Listed below are the calculated longitudinal speed of sound, volume per atom, shear modulus and formation energy of 15 crystals that contain oxygen. All values come from MACE-MPA-0 calculations carried out in MACE 0.3.16.

```
crystal             structure  longitudinal speed of sound (km/s)  volume per atom (Å³)  shear modulus (GPa)  formation energy (eV/atom)
TiSiO4                 Pmn2_1                              10.156                 9.314                  144                       -2.93
ScTaO4                   Pbcn                               6.993                11.809                  104                       -3.29
ZrHf3O8                  P2/m                               6.440                12.886                   98                       -3.65
Ba2SrHf3O9             P4/mmm                               6.073                14.641                   97                       -3.53
Al3Ga4InO12                R3                               7.617                 9.872                   93                       -2.36
LiNbO3       cubic perovskite                               8.632                12.745                   82                       -2.46
ScGaO3                    R32                               7.536                10.991                   76                       -2.79
CaMg3CdO5                Imm2                               7.212                11.455                   75                       -2.45
Sr3HfTa2O9               Cmmm                               5.887                13.659                   74                       -3.17
NaLaSn2O6                Pmm2                               6.306                13.620                   71                       -2.24
YScIn2O6                P-3m1                               6.417                13.989                   55                       -2.62
YSb5O12                  R-3m                               5.285                14.186                   51                       -1.85
Zn8SeS6O                F-43m                               5.041                19.470                   30                       -0.84
Li16Ta2As8O               R-3                               4.280                17.512                   23                       -0.77
BaSc2B2O7                 R32                               6.012                18.141                   19                       -3.13
```

In most cases, the crystals with a larger volume per atom are those with a lower longitudinal speed of sound. One exception concerns Ba2SrHf3O9 and Sr3HfTa2O9. The volume per atom is larger for Ba2SrHf3O9 (14.641 Å³) than for Sr3HfTa2O9 (13.659 Å³), while the longitudinal speed of sound of Ba2SrHf3O9, at 6.073 km/s, is higher than that of Sr3HfTa2O9, at 5.887 km/s. Of all crystals listed, TiSiO4 has the highest longitudinal speed of sound (10.156 km/s), while Li16Ta2As8O has the lowest (4.280 km/s).